We computed density of states near the Fermi level and Fermi velocity with WC in FLEUR MaX-R8.1 for 17 crystals of the WC type, and the table gives the results. The geometries come from an earlier relaxation with PBE. The mean atomic mass column is not a result of the calculations but follows from the formula.

| crystal | DOS within 0.2 eV of the Fermi level (states/eV per atom) | mean Fermi velocity (×10⁵ m/s) | mean atomic mass (u) |
|---|---|---|---|
| SiC | 0.293 | 10.705 | 20.05 |
| TiC | 0.206 | 2.583 | 29.94 |
| VC | 0.866 | 2.539 | 31.48 |
| TiAl | 1.259 | 2.932 | 37.42 |
| TiV | 1.820 | 2.387 | 49.40 |
| NbC | 0.834 | 3.611 | 52.46 |
| TiNi | 1.459 | 1.982 | 53.28 |
| TiCo | 1.397 | 2.181 | 53.40 |
| MoN | 0.559 | 6.143 | 54.98 |
| TiCu | 1.193 | 2.726 | 55.71 |
| CoCu | 1.023 | 3.178 | 61.24 |
| MoP | 0.404 | 6.037 | 63.46 |
| TiAg | 1.402 | 2.542 | 77.87 |
| CoRh | 1.186 | 3.409 | 80.92 |
| WN | 0.526 | 6.940 | 98.92 |
| WP | 0.400 | 6.572 | 107.41 |
| AuPt | 0.551 | 6.647 | 196.03 |

At one end of the Fermi velocity range we find SiC with 10.705 ×10⁵ m/s, and at the other end TiNi with 1.982 ×10⁵ m/s. For most of these crystals, a higher density of states near the Fermi level goes along with a lower Fermi velocity. The tendency does not hold for MoN compared with TiC. Although the density of states near the Fermi level of MoN is higher, at 0.559 states/eV per atom against 0.206 states/eV per atom, its Fermi velocity of 6.143 ×10⁵ m/s is higher than the 2.583 ×10⁵ m/s of TiC. Taking the 7 crystals that contain titanium on their own gives a mean Fermi velocity of 2.476 ×10⁵ m/s, against 5.578 ×10⁵ m/s for the others.